I used the unnamed code with HSEsol to calculate the band gaps of 8 crystals that contain zirconium, and the table lists the results. The geometry of each crystal comes from a prior relaxation with PBE+D3(BJ). The mean atomic mass is fixed by the formula of each crystal and is therefore not a calculated result.

| crystal | structure | band gap (eV) | mean atomic mass (u) |
|---|---|---|---|
| ZrHfSi2O8 | C2/m | 4.2 | 37.82 |
| ZrTiS4 | P-3m1 | 0.7 | 44.56 |
| ZrS2 | CdI2 type | 1.3 | 51.78 |
| ZrSeS | P-3m1 | 0.6 | 67.42 |
| Zr2TeS3 | P3m1 | 0.0 | 67.70 |
| Zr2Se3S | P3m1 | 0.7 | 75.24 |
| ZrHfTi2Se8 | Pmm2 | 0.5 | 83.10 |
| Zr3HfSe8 | P-3m1 | 0.6 | 90.33 |

Crystals with a higher mean atomic mass mostly have a smaller band gap. The tendency does not hold for Zr3HfSe8 and Zr2TeS3. The mean atomic mass is 90.33 u for Zr3HfSe8 and 67.70 u for Zr2TeS3, so it is higher for Zr3HfSe8, whereas the band gap of Zr3HfSe8 (0.6 eV) is larger than that of Zr2TeS3 (0.0 eV). Zr2Se3S and ZrSeS form another exception. In my results the mean atomic mass of Zr2Se3S is 75.24 u and that of ZrSeS is 67.42 u, making it the higher mean atomic mass of the two. The band gap of Zr2Se3S, however, is 0.7 eV, which is larger than the 0.6 eV found for ZrSeS.